# Calculated defect formation energy, outward shift of the neighbours and gap between filled and empty levels for point defects in crystals that contain chlorine

The table below lists the defect formation energy, outward shift of the neighbours and gap between filled and empty levels of 7 point defects in crystals that contain chlorine, all calculated with PBEsol in GPAW.

| crystal | crystal structure | defect | defect formation energy (eV) | mean outward shift of neighbours (Å) | gap between filled and empty levels (eV) |
|---|---|---|---|---|---|
| K2BrCl | P4/mmm | Cl-on-Br antisite, cell of 32 atoms | -0.29 | 0.0 | 4.4 |
| CrClO | – | Cl vacancy, sheet, cell of 23 atoms | 2.76 | 0.0 | 0.6 |
| Cs2SnI3Cl3 | R3m | Sn vacancy, cell of 35 atoms | 6.24 | 0.4 | 0.0 |
| Li6MgCl8 | Fm-3m | Cl vacancy (5-fold site), cell of 29 atoms | 4.51 | 0.0 | 0.5 |
| WPCl | – | W-on-P antisite, sheet, cell of 36 atoms | 3.17 | 0.0 | 0.0 |
| Na5BrCl4 | R-3m | Cl vacancy (site 1 of 2), cell of 29 atoms | 4.47 | 0.0 | 0.1 |
| LiCl | rock salt | Li vacancy, cell of 31 atoms | 4.84 | 0.1 | 0.0 |

There is a general tendency here: where the outward shift of the neighbours is larger, the defect formation energy is usually higher as well. The Sn vacancy in Cs2SnI3Cl3 has the highest defect formation energy in the table, at 6.24 eV, while the Cl-on-Br antisite in K2BrCl has the lowest defect formation energy, at -0.29 eV. The defects carry no charge, and atoms are exchanged with the pure elements when computing their energies.